## Table of density, volume per atom and formation energy for crystals of space group P-43m that contain silicon

This table contains calculated values of density, volume per atom and formation energy for 9 crystals of space group P-43m that contain silicon. The calculations used SCAN and were carried out in VASP. The mean atomic mass is not a calculated result. It follows directly from the chemical formula.

```
crystal    mean atomic mass (u)  density (g/cm³)  volume per atom (Å³)  formation energy (eV/atom)
Si3Bi4                   131.45              7.1                30.703                        0.38
Si3Sb4                    81.61              4.9                27.561                        0.25
MgCd7Si4                  76.96              5.9                21.498                        0.18
Mg3Cd5Si4                 62.28              4.9                21.165                        0.05
Si3As4                    54.85              4.2                21.442                       -0.03
Si4Ge3C                   42.78              3.9                18.035                        0.22
Mg7CdSi4                  32.91              2.6                20.981                       -0.15
Si3P4                     29.74              2.7                18.589                       -0.14
Si5C3                     22.06              2.9                12.481                        0.13
```

On the whole, mean atomic mass follows volume per atom. Entries with a larger volume per atom mostly show a higher mean atomic mass. Si3As4 and Mg3Cd5Si4 deviate from this tendency. Si3As4 has the larger volume per atom of the two (21.442 Å³ against 21.165 Å³), yet its mean atomic mass is lower than that of Mg3Cd5Si4 (54.85 u against 62.28 u).

In the series Si3P4 18.589 Å³, Si3As4 21.442 Å³, Si3Sb4 27.561 Å³, Si3Bi4 30.703 Å³, one element is replaced by the next one down its group at each step, and the volume per atom rises at every step. Of all entries, Si3Bi4 has the largest volume per atom, 30.703 Å³, and Si5C3 the smallest, 12.481 Å³.